Calculated values of mean nearest-neighbour distance, density and density of states near the Fermi level for 11 crystals that contain germanium are collected in the table. The calculations used PBE in GPAW. Unlike the other columns, the mean atomic mass comes from the formula, not from the calculations. With PBE, volumes usually come out slightly larger than measured, which makes the densities slightly too low.

<table>
<tr><th>crystal</th><th>structure</th><th>mean nearest-neighbour distance (Å)</th><th>density (g/cm³)</th><th>mean atomic mass (u)</th><th>DOS within 0.2 eV of the Fermi level (states/eV per atom)</th></tr>
<tr><td>Au6GeSn</td><td>Pmm2</td><td>2.91</td><td>14.937</td><td>171.6</td><td>0.3</td></tr>
<tr><td>HfGeSnC</td><td>Pmm2</td><td>2.30</td><td>7.502</td><td>95.5</td><td>0.5</td></tr>
<tr><td>Nb2GeSn</td><td>P3m1</td><td>2.84</td><td>7.530</td><td>94.3</td><td>1.0</td></tr>
<tr><td>SiGe4Sn3</td><td>R3</td><td>2.56</td><td>5.579</td><td>84.3</td><td>0.4</td></tr>
<tr><td>CoPd5Si2Ge</td><td>Amm2</td><td>2.41</td><td>9.266</td><td>80.0</td><td>0.5</td></tr>
<tr><td>CoPdGe</td><td>P3m1</td><td>2.49</td><td>9.372</td><td>79.3</td><td>0.9</td></tr>
<tr><td>Ta2NbSi4Ge2</td><td>C2</td><td>2.60</td><td>8.608</td><td>79.2</td><td>0.4</td></tr>
<tr><td>Nb3Ge2SnC2</td><td>P3m1</td><td>2.28</td><td>6.562</td><td>70.8</td><td>0.7</td></tr>
<tr><td>Si2Ge2SnC</td><td>P3m1</td><td>2.26</td><td>4.559</td><td>55.4</td><td>0.3</td></tr>
<tr><td>ZrTi2Si2Ge</td><td>Cmmm</td><td>2.63</td><td>5.348</td><td>52.6</td><td>0.6</td></tr>
<tr><td>NbSi2Ge2C</td><td>P3m1</td><td>2.21</td><td>5.329</td><td>51.1</td><td>0.4</td></tr>
</table>

As a rule, a higher mean atomic mass goes with a higher density in this table. Against the trend, the density of HfGeSnC (7.502 g/cm³) is lower than that of CoPdGe (9.372 g/cm³), even though the mean atomic mass of HfGeSnC is higher, 95.5 u against 79.3 u. The volume per atom explains it. For HfGeSnC it is 21.1 Å³, for CoPdGe only 14.1 Å³. With density given by mean atomic mass over volume per atom, the extra room in HfGeSnC makes it the less dense crystal even though its atoms are heavier. SiGe4Sn3 and Ta2NbSi4Ge2 also go against the tendency. The mean atomic mass of SiGe4Sn3 is higher, 84.3 u compared with 79.2 u, but the density of SiGe4Sn3 is lower, 5.579 g/cm³ compared with 8.608 g/cm³. Density equals mean atomic mass divided by volume per atom. The atoms of SiGe4Sn3 are heavier, but each takes up 25.1 Å³ against 15.3 Å³ in Ta2NbSi4Ge2, which makes SiGe4Sn3 the less dense of the two. Taking the 6 crystals that contain silicon as one group, their mean density is 6.448 g/cm³, against 9.181 g/cm³ for the rest.